## Elastic constant C12 and volume per atom of crystals that contain iron

In the following table, 13 crystals that contain iron are compared by their elastic constant C12 and volume per atom. These values come from calculations with PET-OMat-S in UPET.

```
crystal              C12 (GPa)  volume per atom (Å³)
InFeMo (I4mm)            93.50                  16.0
FePdPt2 (P4/mmm)        157.02                  14.8
Fe4P (P-43m)            130.53                  13.7
Fe2CoNi2Pt5 (P4mm)       43.19                  13.6
AlFeCu3Pd3 (P-4m2)      135.92                  13.5
MnFe2CoPt2 (P4/mmm)     116.65                  13.5
FeNi3Pd3Pt (P-4m2)      159.83                  13.3
LaFe2BiO6 (R3)          116.18                  12.7
Sc2Fe3Ru3C2 (P-4m2)      86.01                  12.5
GaFe2Co (P4/mmm)        138.77                  12.0
AlFeBi2O6 (R-3)         103.31                  12.0
Fe4Ni2Cu (R-3m)         132.88                  11.6
AlFe6Si (R-3m)          109.23                  11.3
```

The largest volume per atom is found for InFeMo and the smallest for AlFe6Si, with values of 16.0 Å³ and 11.3 Å³. Comparing the volume per atom with the elastic constant C12 does not show a clear pattern in this table. Although the volume per atom of Fe4P (13.7 Å³) is almost equal to that of Fe2CoNi2Pt5 (13.6 Å³), the elastic constant C12 differs clearly: 130.53 GPa against 43.19 GPa.